### Minimum optical phonon frequency, Young's modulus and volume per atom across crystals that contain cadmium

The following table covers 8 crystals that contain cadmium and gives their minimum optical phonon frequency, Young's modulus and volume per atom as calculated with Stillinger-Weber in LAMMPS.

```json
[
  {"crystal": "CdZnS2 (P3m1)", "min. optical phonon at Γ (cm⁻¹)": 98.28, "Young's modulus (GPa)": 98.90, "volume per atom (Å³)": 22.2},
  {"crystal": "Cd7HgS8 (Cm)", "min. optical phonon at Γ (cm⁻¹)": 81.53, "Young's modulus (GPa)": 97.17, "volume per atom (Å³)": 24.9},
  {"crystal": "Cd4HgS5 (Cm)", "min. optical phonon at Γ (cm⁻¹)": 73.90, "Young's modulus (GPa)": 94.16, "volume per atom (Å³)": 24.9},
  {"crystal": "Cd5Hg2S7 (R3m)", "min. optical phonon at Γ (cm⁻¹)": 32.12, "Young's modulus (GPa)": 90.76, "volume per atom (Å³)": 24.9},
  {"crystal": "Zn2CdHgS4 (Cm)", "min. optical phonon at Γ (cm⁻¹)": 74.59, "Young's modulus (GPa)": 87.57, "volume per atom (Å³)": 22.2},
  {"crystal": "Cd5Te2Se2S (Imm2)", "min. optical phonon at Γ (cm⁻¹)": 46.92, "Young's modulus (GPa)": 66.58, "volume per atom (Å³)": 29.5},
  {"crystal": "Zn5Cd5Te8S2 (Cm)", "min. optical phonon at Γ (cm⁻¹)": 32.94, "Young's modulus (GPa)": 59.73, "volume per atom (Å³)": 29.1},
  {"crystal": "CdTe (P3_121)", "min. optical phonon at Γ (cm⁻¹)": 22.34, "Young's modulus (GPa)": 16.62, "volume per atom (Å³)": 32.1}
]
```

In general, where the volume per atom is larger, the minimum optical phonon frequency is lower. Compare Cd5Te2Se2S and Cd5Hg2S7. The volume per atom of Cd5Te2Se2S is larger, 29.5 Å³ against 24.9 Å³, yet its minimum optical phonon frequency of 46.92 cm⁻¹ is higher than the 32.12 cm⁻¹ of Cd5Hg2S7. For the 3 crystals that contain tellurium, the volume per atom averages 30.2 Å³. The rest average 23.8 Å³.